Table of germanium vacancies with their maximum shift of a host atom and outward shift of the neighbours

This covers 18 germanium vacancies. The maximum shift of a host atom and outward shift of the neighbours in the table were all obtained from Tersoff calculations in LAMMPS.

<table>
<tr><th>crystal</th><th>crystal structure</th><th>defect</th><th>max. shift of a host atom (Å)</th><th>mean outward shift of neighbours (Å)</th></tr>
<tr><td>SiGe15</td><td>P3m1</td><td>Ge vacancy (site 2 of 15), cell of 47 atoms</td><td>2.579</td><td>-0.634</td></tr>
<tr><td>Si7Ge</td><td>R3</td><td>Ge vacancy, cell of 31 atoms</td><td>1.176</td><td>-0.425</td></tr>
<tr><td>Si6Ge</td><td>R3m</td><td>Ge vacancy (site 1 of 2), cell of 41 atoms</td><td>0.627</td><td>-0.150</td></tr>
<tr><td>Si3Ge2</td><td>R-3m</td><td>Ge vacancy (site 2 of 2), cell of 29 atoms</td><td>0.625</td><td>-0.135</td></tr>
<tr><td>Si2Ge</td><td>P3m1</td><td>Ge vacancy (next to 4 Ge), cell of 47 atoms</td><td>0.136</td><td>0.062</td></tr>
<tr><td>Si3Ge7</td><td>R3m</td><td>Ge vacancy (site 5 of 7), cell of 29 atoms</td><td>0.114</td><td>0.094</td></tr>
<tr><td>SiGe11</td><td>Cm</td><td>Ge vacancy (site 11 of 11), cell of 23 atoms</td><td>0.139</td><td>0.096</td></tr>
<tr><td>Si9Ge5</td><td>R3m</td><td>Ge vacancy (site 5 of 5), cell of 41 atoms</td><td>0.245</td><td>0.102</td></tr>
<tr><td>SiGe5</td><td>C222_1</td><td>Ge vacancy (site 2 of 4), cell of 23 atoms</td><td>0.178</td><td>0.110</td></tr>
<tr><td>SiGe</td><td>Imm2</td><td>Ge vacancy (next to 3 Ge and 1 Si), cell of 31 atoms</td><td>0.193</td><td>0.113</td></tr>
<tr><td>Si5Ge</td><td>C2/m</td><td>Ge vacancy, cell of 23 atoms</td><td>0.805</td><td>0.132</td></tr>
<tr><td>Si5Ge7</td><td>P3m1</td><td>Ge vacancy (site 2 of 7), cell of 47 atoms</td><td>0.150</td><td>0.140</td></tr>
<tr><td>Si3Ge11</td><td>Cm</td><td>Ge vacancy (site 1 of 11), cell of 41 atoms</td><td>0.198</td><td>0.158</td></tr>
<tr><td>Si3Ge5</td><td>Pmm2</td><td>Ge vacancy (next to 1 Ge and 3 Si), cell of 31 atoms</td><td>0.187</td><td>0.164</td></tr>
<tr><td>Si3Ge</td><td>Pmma</td><td>Ge vacancy, cell of 31 atoms</td><td>0.188</td><td>0.176</td></tr>
<tr><td>Si7Ge3</td><td>C2</td><td>Ge vacancy (site 2 of 2), cell of 39 atoms</td><td>0.209</td><td>0.193</td></tr>
<tr><td>Si11Ge3</td><td>Cm</td><td>Ge vacancy (site 3 of 3), cell of 55 atoms</td><td>0.232</td><td>0.204</td></tr>
<tr><td>Ge</td><td>R-3m</td><td>Ge vacancy, +1.6% biaxial strain in the (111) plane, cell of 31 atoms</td><td>0.231</td><td>0.209</td></tr>
</table>

The Ge vacancy in Ge has the largest outward shift of the neighbours in the table (0.209 Å), and the Ge vacancy in SiGe15 has the smallest outward shift of the neighbours (-0.634 Å). There's no clear trend linking the maximum shift of a host atom to the outward shift of the neighbours among these crystals.